This table holds calculated formation energy and effective electron mass for 11 crystals that contain indium. The method is LDA, and the program is CP2K 2026.2.

| crystal | structure | formation energy (eV/atom) | electron mass (mₑ) |
|---|---|---|---|
| AlGaIn3As3P2 | Cm | -0.2953 | 0.04 |
| ScAl2In2N5 | R3m | -1.0775 | 0.22 |
| InB5P3N3 | Amm2 | 0.0097 | 0.10 |
| ScAl6Ga4InN12 | P1 | -1.3122 | 0.28 |
| AlGaIn2O6 | R3 | -2.2188 | 0.23 |
| YAl2InN4 | C2/m | -1.2148 | 0.49 |
| AlGa2In2As5 | Cm | -0.3019 | 0.02 |
| AlIn3P4 | Amm2 | -0.3100 | 0.09 |
| InF3 | ReO3 type | -2.5750 | 0.41 |
| YAlIn2N4 | P1 | -0.9485 | 0.18 |
| ScIn3O6 | Cm | -2.2583 | 0.25 |

- The formation energy ranges from -2.5750 eV/atom for InF3 up to 0.0097 eV/atom for InB5P3N3.
- Crystals with a larger effective electron mass mostly have a lower formation energy.
- YAl2InN4 and ScIn3O6 go against this. YAl2InN4 has the larger effective electron mass, 0.49 mₑ to 0.25 mₑ, while its formation energy of -1.2148 eV/atom is higher than the -2.2583 eV/atom of ScIn3O6.
- The same thing happens with InB5P3N3 and AlGa2In2As5. The effective electron mass of InB5P3N3 is larger (0.10 mₑ against 0.02 mₑ), but its formation energy, 0.0097 eV/atom, is higher than that of AlGa2In2As5, which is -0.3019 eV/atom.
- If we group by whether the crystals contain phosphorus, the 3 that do average -0.1985 eV/atom in formation energy, and the others -1.4884 eV/atom.